**Table of entropy at 298 K and density: crystals that contain rubidium**

Values: entropy at 298 K and density of 9 crystals that contain rubidium, obtained from PBEsol calculations run in Quantum ESPRESSO 7.5.

<table>
<tr><th>crystal</th><th>structure</th><th>entropy at 298 K (J/(K·mol of atoms))</th><th>density (g/cm³)</th></tr>
<tr><td>RbCl</td><td>rock salt</td><td>48</td><td>2.879</td></tr>
<tr><td>RbKTe</td><td>half-Heusler</td><td>52</td><td>2.973</td></tr>
<tr><td>RbCl</td><td>CsCl type</td><td>47</td><td>3.431</td></tr>
<tr><td>RbI</td><td>rock salt</td><td>59</td><td>3.638</td></tr>
<tr><td>Cs3RbBr4</td><td>Pm-3m</td><td>58</td><td>3.702</td></tr>
<tr><td>CsRbI2</td><td>P4/mmm</td><td>62</td><td>3.742</td></tr>
<tr><td>RbBrO3</td><td>R3m</td><td>32</td><td>3.996</td></tr>
<tr><td>CsRbPdC2</td><td>P3m1</td><td>38</td><td>4.285</td></tr>
<tr><td>CsRb2I3</td><td>P-3m1</td><td>60</td><td>4.423</td></tr>
</table>

At the extremes of entropy at 298 K stand CsRbI2 with 62 J/(K·mol of atoms) and RbBrO3 with 32 J/(K·mol of atoms). No clear link between entropy at 298 K and density appears in these values. The 3 crystals that contain iodine have a mean entropy at 298 K of 60 J/(K·mol of atoms), the others one of 46 J/(K·mol of atoms). RbI and CsRb2I3 have nearly the same entropy at 298 K (59 J/(K·mol of atoms), 60 J/(K·mol of atoms)) but clearly different densities (3.638 g/cm³, 4.423 g/cm³).